**Crystals of space group P4/mmm that contain gold: density and volume per atom**

Below you will find 17 crystals of space group P4/mmm that contain gold, together with their density and volume per atom. These numbers were calculated using VASP and r2SCAN. The mean atomic mass in the table is not a result of the calculations. It follows directly from the chemical formula.

\begin{tabular}{lrrr}
\hline
crystal & density (g/cm³) & mean atomic mass (u) & volume per atom (Å³) \\
\hline
Cs2YAuI6 & 4.754 & 131.3 & 45.9 \\
Cs2AuPBr6 & 5.067 & 97.3 & 31.9 \\
Cs2LuAuI6 & 5.183 & 139.9 & 44.8 \\
Cs2AlAuI6 & 5.224 & 125.1 & 39.8 \\
Cs2AuPI6 & 5.346 & 125.5 & 39.0 \\
Cs2TlAuI6 & 5.417 & 142.9 & 43.8 \\
Al6AuSn & 5.714 & 59.7 & 17.3 \\
CsRb3Au4 & 6.841 & 147.1 & 35.7 \\
CsRbAu2 & 6.873 & 153.1 & 37.0 \\
Sc2CuAu & 7.936 & 87.6 & 18.3 \\
Mg2AuRh & 9.160 & 87.1 & 15.8 \\
In4AuPd & 9.281 & 127.1 & 22.7 \\
Cu6AuSn & 10.678 & 87.1 & 13.5 \\
InAg2Au & 11.876 & 131.9 & 18.4 \\
TlAuPd2 & 14.600 & 153.5 & 17.5 \\
MgZnAu6 & 15.550 & 158.9 & 17.0 \\
AuPt & 19.887 & 196.0 & 16.4 \\
\hline
\end{tabular}

The density ranges from 4.754 g/cm³ for Cs2YAuI6 up to 19.887 g/cm³ for AuPt. Broadly speaking, where the density is higher, the volume per atom is smaller. Compared with Cs2AuPBr6, Cs2TlAuI6 has the higher density (5.417 g/cm³ against 5.067 g/cm³), yet its volume per atom of 43.8 Å³ is larger than the 31.9 Å³ of Cs2AuPBr6. You might expect the larger volume per atom of Cs2TlAuI6 to make it less dense than Cs2AuPBr6. It is denser, however, because its atoms are heavier on average (142.9 u against 97.3 u). Density is mean atomic mass divided by volume per atom, so the greater mass wins. Splitting the table in two is useful here: the 8 crystals that contain caesium average 5.588 g/cm³ in density, and the others average 11.631 g/cm³.